For 9 point defects in crystals that contain tin, the distance to the site's neighbours and substitution energy were calculated with MACE-MPA-0, using MACE. The results are gathered in the table below.

| crystal | crystal structure | defect | mean distance to neighbours (Å) | substitution energy (eV) |
|---|---|---|---|---|
| SnS2 | I4_1/amd | Rh-doped, cell of 24 atoms | 2.4012 | 0.0 |
| Ag6SnSb | Pmm2 | In-doped, cell of 32 atoms | 3.0109 | -0.1 |
| Si5SnC6 | Cm | In-doped, cell of 36 atoms | 2.1927 | 2.1 |
| ZnSnP2 | I-42d | Cr-doped, cell of 32 atoms | 2.3178 | 0.9 |
| Mg2GeSnO6 | R3 | In-doped, cell of 40 atoms | 2.1810 | 1.7 |
| Si2SnO6 | C2 | In-doped, cell of 36 atoms | 2.0473 | 1.6 |
| Mg2SnSe3 | Immm | Ga-doped, cell of 30 atoms | 2.8959 | -0.2 |
| CdSnS3 | R32 | Hf-doped, cell of 30 atoms | 2.5688 | -3.5 |
| Si3Sn | P-3m1 | B-doped, cell of 32 atoms | 2.1542 | 1.2 |

The substitution energy ranges from -3.5 eV for Hf-doped CdSnS3 to 2.1 eV for In-doped Si5SnC6. There is a tendency in the table for the distance to the site's neighbours to be smaller where the substitution energy is higher. We should not read too much into this tendency. For In-doped Ag6SnSb the substitution energy is -0.1 eV and for Hf-doped CdSnS3 it is -3.5 eV, so In-doped Ag6SnSb has the higher substitution energy. Its distance to the site's neighbours, however, is larger, at 3.0109 Å against 2.5688 Å. Among the crystals, 3 contain silicon. Their mean substitution energy is 1.6 eV, against -0.2 eV for the other crystals. Here we consider neutral defects only, and the energies assume that atoms are exchanged with the pure elements.